Computed band gap and ionisation energy of selected films that contain hydrogen

Listed are 17 films that contain hydrogen together with their band gap and ionisation energy. The values were calculated in VASP with HSE06. The structural parameters on which these values rest were obtained in an earlier relaxation with PBEsol.

| crystal | crystal structure | film | band gap (eV) | ionisation energy (eV) |
|---|---|---|---|---|
| AlH3(11-20) | R-3c | 4.4 Å | 4.16 | 7.128 |
| Sr2Ca2H7Br(010) | – | 14 Å, Br at the surface | 4.23 | 6.470 |
| Sr3H2F4(111) | – | 10 Å, H at the surface | 5.39 | 6.441 |
| Cs2PtH2Br4(110) | – | 8 Å, H at the surface | 3.70 | 6.311 |
| Rb2CaH3Cl(001) | – | 15 Å, Cl at the surface | 4.77 | 5.899 |
| LiTeH(110) | Pmc2_1 | 7.4 Å | 3.71 | 5.689 |
| KHS(010) | P2_1/m | 9.7 Å | 4.21 | 5.687 |
| CaHF(110) | half-Heusler | 11.5 Å | 4.79 | 5.674 |
| CuH(11-20) | wurtzite | 8.5 Å | 1.76 | 5.244 |
| YbH2(110) | Pnma | 7.4 Å | 3.60 | 5.234 |
| LiH(110) | rock salt | 18.3 Å | 3.95 | 5.016 |
| Rb2CaH4(001) | – | 15 Å, H at the surface | 4.04 | 4.763 |
| SiGe3H(010) | – | 13 Å, H-capped, H at the surface | 1.06 | 4.662 |
| SrCaH4(010) | – | 14 Å, H at the surface | 3.50 | 4.502 |
| Ba2PtH6(110) | Cmce | 10.9 Å | 2.93 | 4.306 |
| KH(110) | rock salt | 4.0 Å | 3.35 | 4.197 |
| CaH2(110) | fluorite | 17.1 Å | 1.44 | 3.255 |

With 7.128 eV, AlH3(11-20) shows the highest ionisation energy of the set, while CaH2(110), with 3.255 eV, shows the lowest. The band gap and the ionisation energy tend to increase together: where the band gap is larger, the ionisation energy is mostly higher too. One departure from this pattern concerns CaHF(110) and AlH3(11-20). The band gap of CaHF(110) is larger (4.79 eV against 4.16 eV), while its ionisation energy is lower (5.674 eV against 7.128 eV).